Below we give the band gaps for 11 crystals of space group P3m1 that contain nitrogen, as calculated with PBE in PySCF 2.15.1. All calculations use structures that we first relax with PBEsol. We derive the mean atomic mass from each formula, independently of the calculations.

```
crystal    mean atomic mass (u)  band gap (eV)
ScBN2                        21            2.0
Sc2AlGaN4                    30            2.6
AlGa5N6                      38            2.2
Al3InAsN3                    39            0.0
YGa3N4                       44            1.6
ScInN2                       47            1.5
YScInN3                      48            1.2
GaInN2                       53            0.4
AlIn2SbN2                    68            0.0
GaIn2SbN2                    75            0.0
TaNbCN                       75            0.0
```

For the 4 entries that contain scandium, the average band gap comes to 1.8 eV, while the remaining entries average 0.6 eV. The band gap and the mean atomic mass run in opposite directions: where the band gap is larger, the mean atomic mass is usually lower. YScInN3 and Al3InAsN3 illustrate a departure: the band gap is 1.2 eV for YScInN3 and 0.0 eV for Al3InAsN3, but the mean atomic mass of YScInN3 (48 u) is higher than that of Al3InAsN3 (39 u).